**Films that contain silicon: computed work function and density of states near the Fermi level**

We calculate the work function and density of states near the Fermi level of 18 films that contain silicon with r2SCAN, using GPAW 26.7.0, and collect the results in the table below. A relaxation with PBEsol precedes these calculations and fixes the structures.

| crystal | crystal structure | film | work function (eV) | DOS within 0.2 eV of the Fermi level (states/eV per atom) |
|---|---|---|---|---|
| Sr5Si5Ge3Pb2(11-20) | – | 11 Å, Pb at the surface | 3.292 | 0.405 |
| TiNbSi2(100) | – | 7 Å, Nb at the surface | 3.821 | 0.602 |
| ZrTiSi2(100) | Pmn2_1 | 5.6 Å | 3.869 | 0.460 |
| ZrHfSi2(010) | Pmc2_1 | 10.5 Å | 3.894 | 0.585 |
| ZrPtSi2(100) | Pmn2_1 | 8.1 Å | 4.155 | 0.349 |
| WMoSi4(100) | Cmmm | 6.8 Å | 4.238 | 0.578 |
| TaSiGe(0001) | P3_212 | 11.1 Å | 4.273 | 0.636 |
| NiPdSi2(010) | Pmc2_1 | 11.7 Å | 4.284 | 0.441 |
| TiSi2(001) | – | 7 Å, Si at the surface | 4.488 | 0.415 |
| WSiGe(100) | C2/m | 16.0 Å | 4.625 | 0.372 |
| Si3C(11-20) | P3m1 | 10.1 Å | 4.674 | 0.133 |
| HfNi2Si2(100) | I4/mmm | 5.6 Å | 4.689 | 0.681 |
| TaIrSi(010) | Pnma | 5.7 Å | 4.742 | 0.562 |
| Pt5Si4Ge(110) | – | 8 Å, Ge at the surface | 4.751 | 0.422 |
| PdPtSiGe(100) | Pmn2_1 | 7.2 Å | 4.751 | 0.371 |
| PtSi(110) | – | 8 Å, Si at the surface | 4.843 | 0.334 |
| VCo2NiSi2(010) | P2_1/m | 5.3 Å | 4.872 | 0.911 |
| SiC(10-10) | NiAs type | 9.9 Å | 6.117 | 0.358 |

The density of states near the Fermi level spans from 0.133 states/eV per atom for Si3C(11-20) to 0.911 states/eV per atom for VCo2NiSi2(010). In this table the work function and the density of states near the Fermi level show no clear relation. The 3 crystals that contain nickel have a mean density of states near the Fermi level of 0.678 states/eV per atom, and the others have one of 0.439 states/eV per atom. Close values of the work function (4.674 eV for Si3C(11-20), 4.742 eV for TaIrSi(010)) do not bring close values of the density of states near the Fermi level, which are 0.133 states/eV per atom and 0.562 states/eV per atom.